Computed maximum atomic spin moment and density of states near the Fermi level of sheets that contain vanadium

Calculated maximum atomic spin moment and density of states near the Fermi level of 8 sheets that contain vanadium are collected in the table. All values were obtained with LDA in SIESTA.

| crystal | max. spin moment of an atom (μB) | DOS within 0.2 eV of the Fermi level (states/eV per atom) |
|---|---|---|
| HfVTe4 | 1.5 | 0.566 |
| HfVSe4 | 1.2 | 0.504 |
| TiVTe4 | 1.1 | 0.646 |
| Hf2VS6 | 0.9 | 0.467 |
| V2TeSeS2 | 0.6 | 0.693 |
| HfVS4 | 0.6 | 0.576 |
| VSeS | 0.0 | 0.770 |
| NbVS4 | 0.0 | 0.907 |

Crystals with a higher density of states near the Fermi level tend to have a smaller maximum atomic spin moment. The trend does not hold for HfVTe4 and Hf2VS6. Although the density of states near the Fermi level of HfVTe4 is higher (0.566 states/eV per atom compared with 0.467 states/eV per atom), its maximum atomic spin moment is larger, at 1.5 μB against 0.9 μB.

The density of states near the Fermi level of HfVTe4 (0.566 states/eV per atom) is close to that of HfVS4 (0.576 states/eV per atom), whereas their maximum atomic spin moment differs clearly, 1.5 μB compared with 0.6 μB. Separating the 5 crystals that contain sulfur from the rest gives a mean maximum atomic spin moment of 0.4 μB for this group and 1.3 μB for the remainder.